## A look at Fermi velocity and maximum atomic spin moment in crystals of two elements

For 10 crystals of two elements, the Fermi velocity and maximum atomic spin moment shown below come from calculations with RPBE, run in GPAW. These values rest on structures that had already been relaxed with a different method, PBEsol. Of all the numbers in the table, only the mean atomic mass is fixed by the formula instead of calculated.

```
crystal,structure,mean Fermi velocity (×10⁵ m/s),mean atomic mass (u),max. spin moment of an atom (μB)
CoIr2,CdI2 type,4.7,148,1.5
Co2Ir,CdI2 type,3.2,103,1.7
MnSe,NiAs type,4.0,67,3.6
CoCu3,Pmmm,3.1,62,1.5
CoCu,WC type,3.4,61,1.6
FeNi,R-3m,3.5,57,2.4
FeNi,P4/mmm,4.8,57,2.6
CoSi,Pmmn,2.8,44,0.4
CrP2,P6/mmm,4.0,38,2.1
CrB2,P6/mmm,2.6,25,0.8
```

Where the Fermi velocity is higher, the maximum atomic spin moment is mostly larger too. The tendency has exceptions, among them CoIr2 and FeNi (R-3m). Although the Fermi velocity of CoIr2 is higher, at 4.7 ×10⁵ m/s against 3.5 ×10⁵ m/s, its maximum atomic spin moment is smaller: 1.5 μB against 2.4 μB. FeNi (P4/mmm) tops the list for Fermi velocity with 4.8 ×10⁵ m/s, while CrB2 comes last with 2.6 ×10⁵ m/s.